### Volume per atom and maximum atomic spin moment for a set of crystals that contain rhodium

Given: the volume per atom and maximum atomic spin moment of 7 crystals that contain rhodium, as calculated with PBE in VASP. Only the mean atomic mass is taken from the formula. The calculations do not supply it.

| crystal | mean atomic mass (u) | volume per atom (Å³) | max. spin moment of an atom (μB) |
|---|---|---|---|
| Pt2RhIrO8 (Immm) | 68 | 11.05 | 0.21 |
| NiRh (P4/mmm) | 81 | 12.53 | 0.66 |
| Ca2Cr2Rh3C4 (Fmmm) | 49 | 12.57 | 0.00 |
| FeRh4Ge3 (Pbam) | 86 | 14.21 | 2.45 |
| Co2Rh3Sn2P (Pbam) | 87 | 14.76 | 0.00 |
| Ca8Co3Rh2 (Pm-3m) | 54 | 24.88 | 0.00 |
| Ca8Fe3Rh2 (Pm-3m) | 53 | 27.06 | 2.72 |

Across this table, mean atomic mass and volume per atom vary without a clear connection. The 3 crystals that contain calcium have a mean volume per atom of 21.50 Å³, the others one of 13.14 Å³. Whether all these crystals can be made is not shown by such calculations, and some of them exist only on paper.